r2SCAN calculations in VASP supplied the maximum atomic spin moment and gap between filled and empty levels of the 14 point defects in crystals that contain nitrogen in the following table. The structures used here come from an earlier relaxation carried out with PBE.

| crystal | crystal structure | defect | max. spin moment of an atom (μB) | gap between filled and empty levels (eV) |
|---|---|---|---|---|
| Si5Ge7N16 | P1 | C-doped, cell of 28 atoms | 0.41 | 1.5 |
| LiH2N | I-4 | H vacancy (site 1 of 2), cell of 31 atoms | 0.60 | 1.5 |
| ZrSi5N8 | I-4 | N interstitial, cell of 29 atoms | 0.31 | 0.8 |
| Al2Ga3InN6 | P3m1 | N interstitial, cell of 37 atoms | 0.46 | 0.8 |
| SiGeN2O | Cm | Ge vacancy, cell of 29 atoms | 0.71 | 0.7 |
| Hf3Si3N8 | R3 | N vacancy (next to 2 Si), cell of 27 atoms | 0.11 | 0.7 |
| Zr3Hf3N4O6 | Cm | 12.5% C | 0.32 | 0.6 |
| Si2N2O | Cmc2_1 | 25% Bi | 0.24 | 0.4 |
| ScAl3N4 | Pmm2 | Pb-doped, cell of 32 atoms | 0.20 | 0.3 |
| YSc4N5 | Immm | Pb-doped, cell of 30 atoms | 0.20 | 0.2 |
| Ca3BN3 | P4/mmm | Ca vacancy (6-fold site), cell of 27 atoms | 0.35 | 0.0 |
| ScInN2 | R-3m | N vacancy, cell of 27 atoms | 0.07 | 0.0 |
| GaN | zinc blende | Si-doped, cell of 32 atoms | 0.16 | 0.0 |
| SrLiN | P4_2/mmc | Sr interstitial, cell of 25 atoms | 0.00 | 0.0 |

Of the crystals in the table, the Ge vacancy in SiGeN2O has the largest maximum atomic spin moment, at 0.71 μB, and the Sr interstitial in SrLiN the smallest, at 0.00 μB. The gap between filled and empty levels and the maximum atomic spin moment broadly go together: crystals whose gap between filled and empty levels is larger mostly have a larger maximum atomic spin moment. An exception is the N vacancy in Hf3Si3N8: its gap between filled and empty levels is larger than that of the Ca vacancy in Ca3BN3 (0.7 eV against 0.0 eV), yet its maximum atomic spin moment is smaller (0.11 μB against 0.35 μB). The 3 crystals that contain scandium have a mean maximum atomic spin moment of 0.16 μB, the remainder one of 0.33 μB.